The values below were calculated, not measured. They cover degree of spin polarisation near the Fermi level and net spin moment per atom for 17 crystals of three elements and were obtained with PBEsol in GPAW. These calculations used structures relaxed previously with PBE.

| crystal | degree of spin polarisation (%) | net moment per atom (μB) |
|---|---|---|
| LaCoO3 (cubic perovskite) | 79.92 | 0.31 |
| Co4AgRh (P-6) | 67.70 | 1.31 |
| Fe2Co3Ni3 (Pmmm) | 61.61 | 1.50 |
| Fe2Co3Pt3 (P-4m2) | 54.07 | 1.50 |
| FePdPt (P3m1) | 51.81 | 1.22 |
| NbVTe5 (Amm2) | 37.43 | 0.29 |
| Fe2Pd3Pt3 (P-4m2) | 36.30 | 1.08 |
| Mn3Al3Ir2 (P-6m2) | 32.29 | 1.23 |
| Mn6AlIn (Pm-3) | 29.92 | 0.43 |
| Mn6GePb (P4/mmm) | 28.12 | 1.77 |
| MnCo2Pd (P4mm) | 27.18 | 1.72 |
| BaCr2As2 (I4/mmm) | 24.80 | 0.93 |
| Mn2TeS (R-3m) | 21.07 | 2.08 |
| Mn3Al3Co2 (P-6m2) | 14.93 | 1.30 |
| V6AlIn (Pm-3) | 13.29 | 0.26 |
| Fe4S3O3 (R32) | 7.77 | 0.97 |
| LaCo2As2 (I4/mmm) | 2.71 | 0.33 |

The highest degree of spin polarisation near the Fermi level was found for LaCoO3, at 79.92 %. The lowest degree of spin polarisation near the Fermi level was that of LaCo2As2, at 2.71 %. In this set, net spin moment per atom and degree of spin polarisation near the Fermi level appeared unrelated. The net spin moment per atom was almost equal for Co4AgRh and Mn3Al3Co2, at 1.31 μB and 1.30 μB, while the degree of spin polarisation near the Fermi level differed clearly, at 67.70 % and 14.93 %.